The table below lists the densities of states near the Fermi level of 8 crystals of two elements, calculated with LDA in GPAW with local orbitals. Geometries come from an earlier relaxation with r2SCAN. Unlike the other columns, the mean atomic mass follows from the formula alone and was not calculated.

| crystal | DOS within 0.2 eV of the Fermi level (states/eV per atom) | mean atomic mass (u) |
|---|---|---|
| TaGe2 (P6_222) | 0.362 | 108.7 |
| GeSn (I-4m2) | 0.120 | 95.7 |
| TeSe3 (R-3c) | 0.519 | 91.1 |
| Co2Sn (P6_3/mmc) | 1.783 | 78.9 |
| Co2Ge (P6_3/mmc) | 1.068 | 63.5 |
| Co2Si (P6_3/mmc) | 0.894 | 48.7 |
| LiO (P6_3/mmc) | 1.150 | 11.5 |
| LiO (zinc blende) | 1.812 | 11.5 |

Among these crystals, the highest density of states near the Fermi level belongs to LiO (zinc blende), at 1.812 states/eV per atom, and the lowest to GeSn, at 0.120 states/eV per atom. There is a tendency for the mean atomic mass to be lower where the density of states near the Fermi level is higher. Compared with Co2Si, Co2Sn has the higher density of states near the Fermi level (1.783 states/eV per atom against 0.894 states/eV per atom), but its mean atomic mass, 78.9 u, is higher than the 48.7 u of Co2Si. The density of states near the Fermi level rises steadily along Co2Si 0.894 states/eV per atom, Co2Ge 1.068 states/eV per atom, Co2Sn 1.783 states/eV per atom, where a single element is replaced by the next one down its group. A close match in density of states near the Fermi level does not mean a close match in mean atomic mass: Co2Sn and LiO (zinc blende) have 1.783 states/eV per atom and 1.812 states/eV per atom, but 78.9 u and 11.5 u. Taking only the 3 crystals that contain germanium, the mean density of states near the Fermi level comes to 0.517 states/eV per atom. The remaining crystals give 1.232 states/eV per atom.